### The in-plane Young's modulus, minimum direct gap, mean nearest-neighbour distance and ionisation energy of single layers as calculated

Calculations with PBE+D3 in CP2K 2026.2 supply the in-plane Young's modulus, minimum direct gap, mean nearest-neighbour distance and ionisation energy of 9 single layers, and the table collects the results.

| crystal | in-plane Young's modulus (N/m) | minimum direct gap (eV) | mean nearest-neighbour distance (Å) | ionisation energy (eV) |
|---|---|---|---|---|
| Al2SeS | 77 | 2.68 | 2.392 | 5.954 |
| CdI2 | 26 | 2.67 | 3.028 | 6.423 |
| GaInTe2 | 48 | 1.48 | 2.665 | 5.361 |
| As | 31 | 0.59 | 2.498 | 4.138 |
| In2Se3 | 77 | 0.67 | 2.735 | 6.158 |
| P | 53 | 0.89 | 2.225 | 5.212 |
| CdBr2 | 27 | 3.30 | 2.811 | 7.388 |
| Bi2Se3 | 64 | 1.29 | 2.924 | 5.965 |
| CdCl2 | 28 | 3.96 | 2.669 | 8.116 |

CdCl2 stands out with an ionisation energy of 8.116 eV, the highest in the table, while the ionisation energy of As, at 4.138 eV, is the lowest. A general trend links the two properties, in that a larger minimum direct gap usually comes with a higher ionisation energy. GaInTe2 and In2Se3 run against this tendency. GaInTe2 has the larger minimum direct gap (1.48 eV against 0.67 eV), while its ionisation energy of 5.361 eV is lower than the 6.158 eV of In2Se3. A mean ionisation energy of 7.309 eV is found for the 3 crystals that contain cadmium, against 5.465 eV for all the rest.